Crystals of space group P3m1 compared by minimum direct gap and effective hole mass

The table lists the minimum direct gap and effective hole mass of 9 crystals of space group P3m1, calculated with r2SCAN+rVV10 in VASP. A relaxation with r2SCAN+D3(BJ) precedes these calculations and supplies the structures.

<table>
<tr><th>crystal</th><th>minimum direct gap (eV)</th><th>hole mass (mₑ)</th></tr>
<tr><td>GaB3PN3</td><td>0.77</td><td>0.554</td></tr>
<tr><td>GaIn3Se3S</td><td>0.91</td><td>0.273</td></tr>
<tr><td>Sn4TeS7</td><td>1.11</td><td>0.514</td></tr>
<tr><td>Ga7InSe8</td><td>1.23</td><td>0.308</td></tr>
<tr><td>Sn2SeS3</td><td>1.44</td><td>0.508</td></tr>
<tr><td>Zr2HfSe3S3</td><td>1.53</td><td>0.327</td></tr>
<tr><td>ZrSnSeS3</td><td>1.59</td><td>0.338</td></tr>
<tr><td>Al3Ga5Se8</td><td>1.76</td><td>0.412</td></tr>
<tr><td>Al4Se3S</td><td>2.68</td><td>0.538</td></tr>
</table>

Of all entries, GaB3PN3 has the largest effective hole mass, at 0.554 mₑ, and GaIn3Se3S the smallest effective hole mass, at 0.273 mₑ. The effective hole mass does not follow the minimum direct gap in any clear way here.